**Calculated maximum atomic spin moment and gap between filled and empty levels across point defects in crystals that contain silicon**

The values of maximum atomic spin moment and gap between filled and empty levels in the table come from LAK calculations in VASP 6.6.1 on 10 point defects in crystals that contain silicon. The crystal structures stem from an earlier PBEsol relaxation.

```
crystal,crystal structure,defect,max. spin moment of an atom (μB),gap between filled and empty levels (eV)
ScInSi2O7,C2,14.3% N,0.572,1.756
SiGeS4,I-4,"As-doped, cell of 30 atoms",0.390,1.524
Si3Ge3N8,R3,"O-doped, cell of 28 atoms",0.362,0.967
Si2GeN4,Pm,12.5% C,0.401,0.814
Tl2SiF6,Fm-3m,"F vacancy, cell of 35 atoms",0.143,0.781
Ba2SiO4,Pnma,"La-doped, cell of 28 atoms",0.430,0.674
NbSi2BiO8,I-4m2,"P-doped, cell of 36 atoms",0.331,0.605
VCoNiSi3,R3m,"Co-on-Si antisite (next to 3 Co and 1 Ni), cell of 24 atoms",1.765,0.323
Si3N4,P6_3/m,"Si vacancy, cell of 27 atoms",0.742,0.000
SiO2,P4_12_12,25% B,0.224,0.000
```

At 1.765 μB, the maximum atomic spin moment of the Co-on-Si antisite in VCoNiSi3 exceeds that of every other crystal here, and at 0.143 μB, the maximum atomic spin moment of the F vacancy in Tl2SiF6 falls below all the rest. In this table, the maximum atomic spin moment and the gap between filled and empty levels show no clear relation.